Listed below are 12 films with (110) faces with their electron affinity, ionisation energy and band gap, all calculated in CP2K 2026.2 with PBE+D3(BJ). Structural relaxation preceded these calculations and used PBE.

| crystal | crystal structure | film | electron affinity (eV) | ionisation energy (eV) | band gap (eV) |
|---|---|---|---|---|---|
| CsH(110) | CsCl type | 16.3 Å | 0.5 | 2.8 | 2.25 |
| SrCa2F6(110) | Immm | 6.5 Å | 1.3 | 7.8 | 6.46 |
| Ga5Bi2Sb3(110) | – | 11 Å, Bi at the surface | 3.8 | 4.1 | 0.29 |
| GaSb(110) | zinc blende | 8.8 Å | 4.0 | 4.5 | 0.52 |
| Al3PN2(110) | Cmc2_1 | 5.0 Å | 4.0 | 6.0 | 1.95 |
| AgGaS2(110) | I-42d | 6.1 Å | 4.1 | 6.0 | 1.91 |
| GaN(110) | zinc blende | 4.8 Å | 4.3 | 5.5 | 1.20 |
| Tl2AsP(110) | – | 9 Å, P at the surface | 4.6 | 4.9 | 0.35 |
| BAs(110) | zinc blende | 20.4 Å | 4.7 | 5.0 | 0.39 |
| CsKSnCl6(110) | F-43m | 14.9 Å | 4.7 | 7.3 | 2.58 |
| SiO2(110) | I-4 | 6.3 Å | 4.7 | 8.2 | 3.42 |
| Cs2PbCl6(110) | Fm-3m | 7.7 Å | 5.6 | 7.3 | 1.75 |

Of the crystals listed, SiO2(110) has the highest ionisation energy, at 8.2 eV, and CsH(110) the lowest, at 2.8 eV. In most cases, a crystal with a higher ionisation energy also has a larger band gap. Compared with CsH(110), GaN(110) has the higher ionisation energy (5.5 eV against 2.8 eV) and still the smaller band gap (1.20 eV against 2.25 eV).